We ran PET-OMat-S calculations in UPET for 9 point defects in crystals that contain oxygen, and the table gives their change in volume per atom and distance to the site's neighbours.

| crystal | crystal structure | defect | change in volume (%) | mean distance to neighbours (Å) |
|---|---|---|---|---|
| MgZnCdO3 | Cm | Fe-doped, cell of 36 atoms | 0.18 | 1.958 |
| MgSc2GeO6 | P2_1/c | F-doped, cell of 40 atoms | 0.96 | 2.230 |
| Ba2ZrHfO6 | P4/mmm | 16.7% Cl | 27.74 | 3.031 |
| LaYO3 | P3m1 | 25% Ti, −1.2% biaxial strain in the (0001) plane | 1.87 | 1.897 |
| Li2O | antifluorite | Zn-doped, cell of 24 atoms | 6.29 | 2.112 |
| WMoO6 | Pc | 8.33% Cl | 10.23 | 2.526 |
| ScGa2InO6 | P-3m1 | Cd-doped, cell of 30 atoms | 3.72 | 2.199 |
| HfVO4 | Cmmm | Ta-doped, cell of 24 atoms | −0.39 | 2.007 |
| ScAlGa2O6 | R3 | Sn-doped, cell of 40 atoms | 1.66 | 2.091 |

- The change in volume per atom and the distance to the site's neighbours tend to rise together: a larger change in volume per atom usually comes with a larger distance to the site's neighbours.
- The tendency does not hold for LaYO3 with 25% Ti and F-doped MgSc2GeO6. The change in volume per atom of LaYO3 with 25% Ti is larger, at 1.87 % against 0.96 %, but its distance to the site's neighbours is smaller: 1.897 Å against 2.230 Å.
- No crystal here exceeds the distance to the site's neighbours of Ba2ZrHfO6 with 16.7% Cl, which is 3.031 Å, and none falls below that of LaYO3 with 25% Ti, which is 1.897 Å.